Crystals that contain zinc and their mean nearest-neighbour distance and Debye temperature

For 10 crystals that contain zinc I have computed the mean nearest-neighbour distance and Debye temperature with HSE06, using the unnamed code. The results are collected in the table below. The column of mean atomic masses stands apart from the others: its values follow from the composition alone.

| crystal | mean nearest-neighbour distance (Å) | elastic Debye temperature (K) | mean atomic mass (u) |
|---|---|---|---|
| MgZnO2 (P3m1) | 1.9748 | 498.77 | 30.4 |
| ZnCo2Si (P4/mmm) | 2.3640 | 536.04 | 52.8 |
| ZnSiSbAs (I2_12_12_1) | 2.4674 | 322.99 | 72.5 |
| Zn2Si (antifluorite) | 2.5583 | 332.01 | 52.9 |
| Mg3ZnSi2 (Pn-3m) | 2.7015 | 484.82 | 32.4 |
| LaZnSi (P6_3/mmc) | 2.7182 | 384.63 | 77.5 |
| Zn2Sn (antifluorite) | 2.7766 | 145.56 | 83.2 |
| HfZn3Al3 (R-3m) | 2.7976 | 380.97 | 65.1 |
| Y3Zn2Cu (P4/mmm) | 3.0627 | 287.55 | 76.8 |
| Y3Mg2Zn (P-3m1) | 3.2056 | 316.25 | 63.5 |

Of the crystals in the table, ZnCo2Si has the highest Debye temperature, 536.04 K, and Zn2Sn the lowest, 145.56 K. There is a tendency, though not a strict one, for the Debye temperature to decrease as the mean atomic mass increases. I note an exception in LaZnSi and Y3Mg2Zn. Although LaZnSi has a higher mean atomic mass (77.5 u) than Y3Mg2Zn (63.5 u), its Debye temperature of 384.63 K is higher than the 316.25 K found for Y3Mg2Zn.